Calculated electron affinity, ionisation energy and minimum direct gap for films with (100) faces

Below are the electron affinity, ionisation energy and minimum direct gap of 13 films with (100) faces, all computed with r2SCAN using VASP. Structures come from an earlier relaxation with PBEsol.

```
crystal          crystal structure                   film  electron affinity (eV)  ionisation energy (eV)  minimum direct gap (eV)
Si5C(100)                    I-4m2        7.1 Å, H-capped                   3.888                   4.168                    0.280
AlGaInSb3(100)                Imm2                 11.1 Å                   4.082                   4.780                    0.846
Al5Sb2P3(100)                I-4m2                  8.1 Å                   4.273                   5.126                    1.211
Al4GaSb5(100)                 Imm2                  4.4 Å                   3.709                   5.282                    1.611
Al2GaAsP2(100)                Imm2                 11.7 Å                   4.306                   5.727                    1.715
Zn3Hg2Te5(100)               I-4m2                  4.4 Å                   3.363                   5.148                    1.785
Y2Si3N4O3(100)             P-42_1m                 11.4 Å                   2.690                   4.711                    2.053
Pb2SeS(100)                 P4/nmm                  4.3 Å                   3.076                   4.991                    2.070
ZnCd4Se2S3(100)               Imm2                  8.2 Å                   4.035                   6.171                    2.135
SnO2(100)                   rutile                  4.8 Å                   6.085                   8.408                    2.462
GaNO4(100)                     I-4                  9.1 Å                   4.580                   8.100                    3.618
ZrO2(100)                        –  8 Å, O at the surface                   3.593                   7.639                    4.046
NaMgF3(100)                   Pnma                  8.2 Å                   1.747                   8.498                    6.750
```

- The minimum direct gap ranges from 0.280 eV for Si5C(100) to 6.750 eV for NaMgF3(100).
- Crystals with a higher ionisation energy mostly have a larger minimum direct gap as well.
- One exception is Al5Sb2P3(100) compared with Y2Si3N4O3(100): a higher ionisation energy (5.126 eV against 4.711 eV), but a smaller minimum direct gap (1.211 eV against 2.053 eV).
- A further exception: with 5.282 eV against 4.991 eV, Al4GaSb5(100) has a higher ionisation energy than Pb2SeS(100), yet a smaller minimum direct gap (1.611 eV against 2.070 eV).